A table of mean nearest-neighbour distance, Debye temperature and bulk modulus for crystals of space group P3m1

Here we have 11 crystals of space group P3m1, and for each one the table lists the mean nearest-neighbour distance, Debye temperature and bulk modulus, all calculated with PBEsol in the unnamed plane-wave code.

```
crystal        mean nearest-neighbour distance (Å)  elastic Debye temperature (K)  bulk modulus (GPa)
Mg3Hg3Te4Se2                                  2.72                          158.3                  41
InCuSe2                                       2.45                          207.7                  60
Al3GaIn2Sb6                                   2.69                          236.5                  49
GaIn5SbP5                                     2.53                          274.5                  62
Ge3Sn2C                                       2.29                          300.2                  69
GaIn3N4                                       2.07                          406.5                 144
GaBAs2                                        2.20                          421.4                  92
MgZrN2                                        2.08                          533.9                 174
ZrHf2C2N                                      2.28                          599.5                 255
YSc3Al4In4N12                                 2.17                          653.8                 206
ScAlInN3                                      2.17                          696.9                 213
```

Broadly, crystals with a larger mean nearest-neighbour distance have a lower bulk modulus, though not every pair follows this. Take ZrHf2C2N and GaIn3N4, though. The mean nearest-neighbour distance of ZrHf2C2N is larger, 2.28 Å to 2.07 Å, but its bulk modulus, at 255 GPa, is higher than the 144 GPa of GaIn3N4.